Below are the calculated elastic constant C44, elastic constant C13 and density of 15 crystals that contain silicon. All values were obtained with SevenNet-0 in SevenNet 0.13.0.

| crystal | C44 (GPa) | C13 (GPa) | density (g/cm³) |
|---|---|---|---|
| Ni4PtSi10 (R-3m) | 16 | 138.20 | 5.67 |
| Mg2SiSnN4 (I-4) | 112 | 116.31 | 4.16 |
| Si3GeSn2 (P3m1) | 2 | 39.26 | 4.26 |
| SiGeO4 (I-4) | 23 | 19.19 | 2.84 |
| Pd6Si2Ge (P-6) | 32 | 140.85 | 9.49 |
| Ni3Si5Bi (P3m1) | 1 | 76.12 | 6.27 |
| ZnCo3Si5 (P3m1) | 6 | 129.27 | 5.38 |
| ZrVIrSi2 (I-4m2) | 32 | 151.33 | 8.35 |
| LaIn2SiGe (I4mm) | 2 | 42.92 | 6.31 |
| Ni3Si5Sb (P3m1) | 18 | 88.27 | 5.52 |
| Co2PtSi6 (I4/mmm) | 10 | 131.88 | 6.40 |
| LiCuSi (P-62m) | 35 | 58.60 | 3.94 |
| Si4GeSnC4 (R3m) | 55 | 94.69 | 4.36 |
| HfNiPtSi2 (I-4m2) | 36 | 191.98 | 10.88 |
| Sr3EuSi8 (R32) | 5 | 47.94 | 3.83 |

HfNiPtSi2 shows the highest density, 10.88 g/cm³, while SiGeO4 shows the lowest density, 2.84 g/cm³. The elastic constant C13 and the density generally rise together across the table. Mg2SiSnN4 and LaIn2SiGe run against this tendency: Mg2SiSnN4 has the higher elastic constant C13 (116.31 GPa against 42.92 GPa), yet its density is lower (4.16 g/cm³ against 6.31 g/cm³). Crystals that contain platinum, 3 in number, average a density of 7.65 g/cm³. The rest average 5.39 g/cm³.